The table lists the maximum gap near the Fermi level, distance to the site's neighbours and change in volume per atom of 7 cadmium-doped crystals, calculated with PBEsol in the unnamed plane-wave code.

```
crystal     crystal structure                                                             defect  max. gap near the Fermi level (eV)  mean distance to neighbours (Å)  change in volume (%)
BiVO4                  I4_1/a                                         Cd-doped, cell of 24 atoms                               2.066                            2.416                 −3.04
ZnIn2Se4                  I-4  Cd-doped, −1% biaxial strain in the (001) plane, cell of 35 atoms                               0.892                            2.631                 −0.46
Al4GaAs5                   Cm                                         Cd-doped, cell of 50 atoms                               1.267                            2.582                  0.68
Al3Ga2Sb5                  C2                                         Cd-doped, cell of 30 atoms                               0.805                            2.754                  0.88
Cs3K2AgSb2               R-3m                                         Cd-doped, cell of 32 atoms                               0.922                            2.703                  1.32
ZnAg2SiS4                  Pc                                         Cd-doped, cell of 32 atoms                               1.564                            2.498                  1.64
ZnWO4                    P2/c                                         Cd-doped, cell of 24 atoms                               2.885                            2.227                  3.61
```

For the maximum gap near the Fermi level, the extremes are Cd-doped ZnWO4 at 2.885 eV and Cd-doped Al3Ga2Sb5 at 0.805 eV. In most cases, a crystal with a larger distance to the site's neighbours has a smaller maximum gap near the Fermi level. The tendency does not hold for Cd-doped Cs3K2AgSb2 and Cd-doped ZnIn2Se4: Cd-doped Cs3K2AgSb2 has the larger distance to the site's neighbours, 2.703 Å against 2.631 Å, but a larger maximum gap near the Fermi level, 0.922 eV against 0.892 eV.